Films with (11-20) faces compared by ionisation energy and electron affinity

All values in the table are calculated. They cover the ionisation energy and electron affinity of 9 films with (11-20) faces and come from MS2 runs in VASP. Relaxation of the structures had been done with PBE ahead of these runs.

```
crystal          crystal structure   film  ionisation energy (eV)  electron affinity (eV)
Cd5Se2S3(11-20)                R3m  4.3 Å                     6.1                    3.79
Al5As4P(11-20)                 R3m  6.0 Å                     5.6                    5.04
GaInP2(11-20)                  R3m  8.1 Å                     5.5                    3.92
InN(11-20)                wurtzite  7.1 Å                     5.4                    4.83
NaAuTe(11-20)             P6_3/mmc  9.4 Å                     5.4                    3.22
AlGa2As3(11-20)               P3m1  8.1 Å                     5.3                    4.03
GeTe(11-20)                    R3m  6.3 Å                     5.1                    4.43
InSb(11-20)               wurtzite  9.4 Å                     4.9                    3.81
GeSnTeSe(11-20)                R3m  6.3 Å                     4.8                    4.27
```

At the top end, Cd5Se2S3(11-20) reaches an ionisation energy of 6.1 eV, and at the bottom end GeSnTeSe(11-20) has 4.8 eV. We see no obvious link between electron affinity and ionisation energy in this set.